Listed below are 8 crystals that contain indium with their bulk modulus, elastic constant C44 and band gap, all calculated with PBE+D4 in CP2K.

| crystal | structure | bulk modulus (GPa) | C44 (GPa) | band gap (eV) |
|---|---|---|---|---|
| InN | zinc blende | 127.7 | 78 | 0.0 |
| In3AsP2 | I-4m2 | 61.4 | 39 | 0.2 |
| In4SbAsP2 | P-4m2 | 55.1 | 34 | 0.0 |
| Al2InAs3 | P3m1 | 65.8 | 30 | 0.8 |
| InP | wurtzite | 65.0 | 25 | 0.6 |
| AlIn2Sb2P | P3m1 | 51.8 | 21 | 0.0 |
| NaCaIn3P4 | P-43m | 50.9 | 17 | 0.6 |
| InSbSe3 | R3m | 38.8 | 14 | 0.4 |

In general, a higher elastic constant C44 goes with a higher bulk modulus in this table. In3AsP2 and Al2InAs3 run against this tendency: In3AsP2 has the higher elastic constant C44 of the two (39 GPa against 30 GPa), yet its bulk modulus is lower (61.4 GPa against 65.8 GPa). In4SbAsP2 is another exception: its elastic constant C44 is higher than that of InP (34 GPa vs. 25 GPa), yet its bulk modulus is lower (55.1 GPa vs. 65.0 GPa). InN has the highest elastic constant C44 in the table, at 78 GPa, and InSbSe3 the lowest, at 14 GPa.